Results for point defects in crystals that contain oxygen: maximum gap near the Fermi level and maximum atomic spin moment

The maximum gap near the Fermi level and maximum atomic spin moment in the following table are calculated values. They were obtained with PBE+D3(BJ) in Quantum ESPRESSO for 10 point defects in crystals that contain oxygen.

\begin{tabular}{lrrrr}
\hline
crystal & crystal structure & defect & max. gap near the Fermi level (eV) & max. spin moment of an atom (μB) \\
\hline
Mg3H4O5 & P-3m1 & H vacancy (site 1 of 2), cell of 47 atoms & 3.97 & 0.57 \\
ZnSn2O3 & P2\_1/m & Ga-doped, cell of 24 atoms & 0.21 & 0.11 \\
Si3As2O9 & P6\_3/m & As vacancy, cell of 27 atoms & 4.28 & 0.71 \\
CdH2O2 & P-3m1 & Cd vacancy, −1.6\% biaxial strain in the (0001) plane, cell of 44 atoms & 1.87 & 0.07 \\
LaIO & P4/nmm & La vacancy, cell of 23 atoms & 3.74 & 0.13 \\
Hg2SiO4 & Fddd & Ga-doped, cell of 28 atoms & 0.97 & 0.09 \\
MgAl2SiO6 & P-3m1 & Au-doped, cell of 40 atoms & 1.14 & 0.45 \\
ZnI2O6 & P3 & I vacancy (site 2 of 2), cell of 26 atoms & 1.57 & 0.09 \\
AlInO3 & R3m & 16.7\% N & 0.92 & 0.66 \\
Hg2GeO4 & Fddd & Hg-on-Ge antisite, cell of 28 atoms & 0.24 & 0.19 \\
\hline
\end{tabular}

With 4.28 eV, the maximum gap near the Fermi level of the As vacancy in Si3As2O9 is the largest in this table. The maximum gap near the Fermi level of Ga-doped ZnSn2O3, 0.21 eV, is the smallest. In this table, the maximum gap near the Fermi level and the maximum atomic spin moment show no clear relation.